The table lists 11 crystals of space group R-3 that contain oxygen together with their formation energy, net spin moment per atom and band gap. All values were calculated with PBE in GPAW.

```
crystal	formation energy (eV/atom)	net moment per atom (μB)	band gap (eV)
Mn3TeO6	-1.224	1.5	0.0
La2ScTiO6	-3.318	0.1	0.0
Mn3SeO6	-1.112	1.3	0.0
MnFeO3	-1.461	0.2	0.0
TiCoO3	-2.061	0.6	0.0
Sr2LaRuO6	-2.351	0.3	0.4
CoNiC2O6	-1.112	0.1	0.5
TiNiO3	-2.053	0.4	1.0
TiMnO3	-2.373	0.0	1.3
ZrMnO3	-2.522	0.0	2.1
HfMnO3	-2.529	0.0	2.3
```

Take TiMnO3 1.3 eV, ZrMnO3 2.1 eV, HfMnO3 2.3 eV. From one member to the next, a single element is replaced by the one below it in its group. Each step increases the band gap. The band gap and the net spin moment per atom are roughly opposed here. A larger band gap generally comes with a smaller net spin moment per atom. An exception to the trend: TiNiO3 has a larger band gap than La2ScTiO6 (1.0 eV against 0.0 eV), but a larger net spin moment per atom (0.4 μB against 0.1 μB). The calculations describe the crystals, but not whether they can be made. Some of these crystals have never existed outside of calculations.